### Table of band gap and effective electron mass for crystals of four elements

The band gap and effective electron mass of 8 crystals of four elements are given below. These values come from calculations with mBJ in VASP. The geometries used here come from an earlier relaxation with r2SCAN. The calculations do not produce the mean atomic mass. That value is fixed by the composition of each crystal.

\begin{tabular}{lrrr}
\hline
crystal & band gap (eV) & electron mass (mₑ) & mean atomic mass (u) \\
\hline
Al2GaInO6 (Cm) & 4.064 & 0.4 & 33.45 \\
Zn4AlGaO7 (P6\_3/mmc) & 2.723 & 0.4 & 36.17 \\
Mg2ZrHfO6 (P4/mmm) & 2.986 & 0.4 & 41.43 \\
LuV2BiO8 (I-4) & 2.814 & 2.9 & 51.15 \\
CaAg2SiS4 (I222) & 1.596 & 0.4 & 51.52 \\
NaLiY2Se4 (Cm) & 2.055 & 0.5 & 65.45 \\
NaZn2AlTe4 (I-42m) & 2.277 & 0.2 & 86.39 \\
Al2GaIn3Sb6 (P31m) & 0.693 & 0.1 & 99.89 \\
\hline
\end{tabular}

For Al2GaInO6 the band gap is 4.064 eV, the largest value in the table. For Al2GaIn3Sb6 it is 0.693 eV, the smallest value. There is a general trend between the mean atomic mass and the band gap. It is not strict, but a higher mean atomic mass mostly means a smaller band gap.

NaZn2AlTe4 and CaAg2SiS4 run against this tendency. Although NaZn2AlTe4 has the higher mean atomic mass (86.39 u, compared with 51.52 u for CaAg2SiS4), its band gap of 2.277 eV is larger than the 1.596 eV of CaAg2SiS4. Some crystals here contain oxygen, namely 4 of them. Their band gap averages 3.147 eV. The rest average 1.655 eV.